The table below lists electron affinity, band gap and ionisation energy for 9 sheets that contain tin, all calculated at the PBE level with CP2K 2026.2.

| crystal | electron affinity (eV) | band gap (eV) | ionisation energy (eV) |
|---|---|---|---|
| GeSnSb4Te6Se2 | 4.506 | 0.566 | 5.072 |
| GeSnSb4Te8 | 4.288 | 0.527 | 4.815 |
| Sn3S2O4 | 5.407 | 2.387 | 7.794 |
| SiSn2S6 | 5.716 | 1.198 | 6.914 |
| Sc2SnTe4 | 4.466 | 0.628 | 5.094 |
| HfPtSnSe6 | 4.912 | 0.837 | 5.749 |
| HfSnN2Cl2 | 5.960 | 1.306 | 7.266 |
| Hf2SnSe6 | 5.528 | 0.419 | 5.947 |
| GeSn2S6 | 5.727 | 1.242 | 6.970 |

As a rule, a higher ionisation energy goes along with a larger band gap in this table. Against this trend, Hf2SnSe6 has a higher ionisation energy than GeSnSb4Te6Se2 (5.947 eV and 5.072 eV), but its band gap of 0.419 eV is smaller than the 0.566 eV of GeSnSb4Te6Se2. The 3 crystals that contain sulfur have a mean band gap of 1.609 eV, and the others one of 0.714 eV. At 2.387 eV, the band gap of Sn3S2O4 is the largest in the set, while Hf2SnSe6 comes lowest with 0.419 eV.